This table holds calculated band gap and formation energy for 8 crystals of space group I-42m. The calculations used PBE and were run in Quantum ESPRESSO 7.5. Unlike the other columns, the mean atomic mass follows directly from the formula. Not all of these crystals are known to be makeable. The calculations do not settle this, and some exist only on paper.

```
crystal       mean atomic mass (u)  band gap (eV)  formation energy (eV/atom)
CaZrAl2O6                    28.13            2.8                       -3.01
Rb3NaO12                     29.46            0.0                       -0.54
Li4VMnCo2P4                  31.28            0.0                       -0.67
AlIn2AsN4                    48.45            0.0                        0.04
BaSrHf2O6                    67.79            4.0                       -3.37
Al8Bi2SbAs5                  70.64            0.4                       -0.27
CsRbHf2Cu2N4                 75.85            0.2                       -0.56
In2CdSe4                     93.99            0.8                       -0.58
```

AlIn2AsN4 has the highest formation energy in the table, at 0.04 eV/atom. BaSrHf2O6 has the lowest, at -3.37 eV/atom. Crystals with a higher formation energy mostly have a smaller band gap. An exception: Al8Bi2SbAs5 has a higher formation energy than Li4VMnCo2P4 (-0.27 eV/atom against -0.67 eV/atom), yet its band gap of 0.4 eV is larger than the 0.0 eV of Li4VMnCo2P4. Of the crystals listed, 3 contain oxygen. Their mean formation energy is -2.31 eV/atom, against -0.41 eV/atom for the others.